**Tellurium-doped crystals that contain arsenic: calculated distance to the site's neighbours and change in volume per atom**

For 8 tellurium-doped crystals that contain arsenic, the distance to the site's neighbours and change in volume per atom were obtained from r2SCAN calculations in the unnamed plane-wave code and are collected in the following table.

\begin{tabular}{lrrrr}
\hline
crystal & crystal structure & defect & mean distance to neighbours (Å) & change in volume (\%) \\
\hline
GaAs & wurtzite & Te-doped, cell of 36 atoms & 2.805 & 2.822 \\
Zn2Sn2Sb3As & C2 & Te-doped, cell of 32 atoms & 2.849 & 1.108 \\
InAs & rock salt & Te-doped, cell of 32 atoms & 2.983 & 1.795 \\
In3SbAs2 & Pm & Te-doped, cell of 24 atoms & 2.920 & 1.423 \\
Al2Ga4SbAs5 & Pm & Te-doped, cell of 48 atoms & 2.699 & 0.848 \\
CdGeAs2 & I-42d & Te-doped, cell of 32 atoms & 2.791 & 2.598 \\
RbSn2AsBr2 & P-6m2 & Te-doped, cell of 24 atoms & 3.367 & 0.326 \\
AlAs & wurtzite & Te-doped, cell of 48 atoms & 2.694 & 1.185 \\
\hline
\end{tabular}

The smallest distance to the site's neighbours is obtained for Te-doped AlAs, with 2.694 Å, and the largest for Te-doped RbSn2AsBr2, with 3.367 Å. No clear relation between the change in volume per atom and the distance to the site's neighbours is apparent in this table.